We ran PET-MAD-S 1.6 calculations in UPET for 9 films that contain phosphorus. The table shows the resulting surface energy and mean nearest-neighbour distance.

| crystal | crystal structure | film | surface energy (J/m²) | mean nearest-neighbour distance (Å) |
|---|---|---|---|---|
| Ga2InSb2P(11-20) | P3m1 | 6.5 Å | 0.476 | 2.53 |
| In5SbAs3P(11-20) | R3m | 6.5 Å | 0.597 | 2.62 |
| GaIn4As3P2(100) | Imm2 | 8.5 Å | 0.625 | 2.53 |
| MgGeP2(010) | Pna2_1 | 8.2 Å | 0.703 | 2.33 |
| AlInP2(110) | I-42d | 4.0 Å | 0.705 | 2.35 |
| GaInP2(11-20) | R3m | 6.1 Å | 0.789 | 2.39 |
| CdP2(010) | Pna2_1 | 8.2 Å | 0.804 | 2.32 |
| AlGa2P3(11-20) | P3m1 | 7.7 Å | 0.920 | 2.33 |
| AlGa3PN3(010) | Cm | 6.7 Å | 0.931 | 1.92 |

The mean nearest-neighbour distance spans from 1.92 Å for AlGa3PN3(010) to 2.62 Å for In5SbAs3P(11-20). As a rule, a larger mean nearest-neighbour distance comes with a lower surface energy. There may be exceptions. Not all crystals follow it. GaInP2(11-20) has a larger mean nearest-neighbour distance than MgGeP2(010), 2.39 Å versus 2.33 Å. Its surface energy, however, is higher: 0.789 J/m² versus 0.703 J/m². AlInP2(110) and AlGa2P3(11-20) have almost the same mean nearest-neighbour distance, 2.35 Å and 2.33 Å. Their surface energy differs clearly: 0.705 J/m² for AlInP2(110), 0.920 J/m² for AlGa2P3(11-20).